Table of crystals of space group P3m1: formation energy and density of states near the Fermi level

Calculated formation energy and density of states near the Fermi level are given for 15 crystals of space group P3m1. The calculations were done with PBE in CP2K 2026.2.

| crystal | formation energy (eV/atom) | DOS within 0.2 eV of the Fermi level (states/eV per atom) |
|---|---|---|
| AlGa3Sb3P | -0.155 | 0.06 |
| Si3Ge2C | 0.371 | 0.11 |
| Si3Sn5 | 0.214 | 0.12 |
| SiGeSn2 | 0.146 | 0.13 |
| AlGa3SbN3 | -0.421 | 0.16 |
| SiC | 0.517 | 0.18 |
| YCuTeO | -1.522 | 0.18 |
| NbMo2CN2 | -0.527 | 0.33 |
| ZrTaWC3 | -0.546 | 0.34 |
| Hf2VCN2 | -1.381 | 0.38 |
| GeSnPb2 | 0.260 | 0.39 |
| ZrPbAsN | -0.480 | 0.43 |
| NbVCO | -1.127 | 0.52 |
| PdPt2Mo3Si3 | -0.012 | 0.56 |
| TiSnPbC | 0.525 | 0.61 |

For these crystals, the density of states near the Fermi level cannot be told from the formation energy. No clear relation is found. The crystals that contain silicon number 5. A mean formation energy of 0.247 eV/atom is found for them, against -0.537 eV/atom for the rest.